I ran PET-OMAD-S calculations in UPET 0.3.1 for 12 crystals that contain lithium. The table gives their Grüneisen parameter and heat capacity at 300 K.

| crystal | Grüneisen parameter at 300 K | isobaric heat capacity at 300 K (J/(K·mol of atoms)) |
|---|---|---|
| LiNbO2 (P6_3/mmc) | 1.69 | 19.2 |
| LiGaS2 (I-42d) | 0.68 | 21.8 |
| K4Li4Te3S (I4mm) | 1.15 | 24.0 |
| NaLi2Rh3O6 (C2/m) | 2.05 | 20.2 |
| Li2InPt (F-43m) | 1.60 | 23.0 |
| LiAlSn (half-Heusler) | 1.15 | 23.1 |
| Na2LiY3S6 (C2/m) | 1.10 | 23.6 |
| NaLiSe (half-Heusler) | 1.14 | 23.9 |
| Li2Zn2AsP (P-4m2) | 1.28 | 22.6 |
| LiSc3Pd4 (Im-3m) | 2.02 | 24.1 |
| LiMg7 (P-6m2) | 1.51 | 24.1 |
| LiPt (WC type) | 1.10 | 21.9 |

NaLi2Rh3O6 comes out with the largest Grüneisen parameter, 2.05. At the other end is LiGaS2, with 0.68. Sorting by heat capacity at 300 K doesn't bring the Grüneisen parameter into any clear order. The mean Grüneisen parameter is 0.98 for the 3 crystals that contain sulfur. It is 1.50 for all others.